GPAW 26.7.0 calculations at the PBEsol level were carried out for 8 crystals with the rock-salt structure, and the resulting effective hole mass and lattice parameter a are tabulated below.

```json
[
  {"crystal": "SrTe", "hole mass (mₑ)": 0.3, "a (Å)": 6.62},
  {"crystal": "TlCl", "hole mass (mₑ)": 0.4, "a (Å)": 6.32},
  {"crystal": "NaI", "hole mass (mₑ)": 0.7, "a (Å)": 6.41},
  {"crystal": "PbTe", "hole mass (mₑ)": 0.1, "a (Å)": 6.43},
  {"crystal": "BaTe", "hole mass (mₑ)": 0.4, "a (Å)": 6.95},
  {"crystal": "AgBr", "hole mass (mₑ)": 0.5, "a (Å)": 5.68},
  {"crystal": "SrSe", "hole mass (mₑ)": 0.4, "a (Å)": 6.21},
  {"crystal": "NaF", "hole mass (mₑ)": 2.3, "a (Å)": 4.63}
]
```

Crystals with a larger effective hole mass tend to have a smaller lattice parameter a. This tendency is not followed by NaI and SrSe. Although NaI has the larger effective hole mass (0.7 mₑ against 0.4 mₑ), its lattice parameter a is larger (6.41 Å against 6.21 Å).